**Change in volume per atom and maximum gap near the Fermi level of point defects in crystals that contain tellurium**

Calculated with r2SCAN in VASP, the change in volume per atom and maximum gap near the Fermi level of 8 point defects in crystals that contain tellurium are summarized in the following table.

```
crystal    crystal structure                      defect  change in volume (%)  max. gap near the Fermi level (eV)
MgCdHgTe3               P3m1  Na-doped, cell of 24 atoms                  1.16                                 0.7
SnPbTeS                  R3m  As-doped, cell of 28 atoms                 -1.80                                 0.4
Te                    P3_121                    11.1% Ca                 -2.36                                 0.3
MgTe                wurtzite  Ge-doped, cell of 36 atoms                 -0.46                                 1.6
Al2CdTe4            I4_1/amd  Ag-doped, cell of 28 atoms                 -0.95                                 1.0
Cd3Hg2Te5              I-4m2                      20% As                 -4.75                                 0.3
Cd2TeS                  P3m1                      25% Al                 -2.55                                 0.5
CdTe             zinc blende                    6.25% Si                 -1.80                                 1.0
```

Of all entries, Na-doped MgCdHgTe3 has the largest change in volume per atom (1.16 %) and Cd3Hg2Te5 with 20% As the smallest (-4.75 %). There is a clear tendency for the maximum gap near the Fermi level to be larger in crystals whose change in volume per atom is larger. For Na-doped MgCdHgTe3 and Ag-doped Al2CdTe4, the trend does not hold: the change in volume per atom is 1.16 % for Na-doped MgCdHgTe3 and -0.95 % for Ag-doped Al2CdTe4, whereas the maximum gap near the Fermi level is 0.7 eV and 1.0 eV, respectively, so the maximum gap near the Fermi level of Na-doped MgCdHgTe3 is smaller.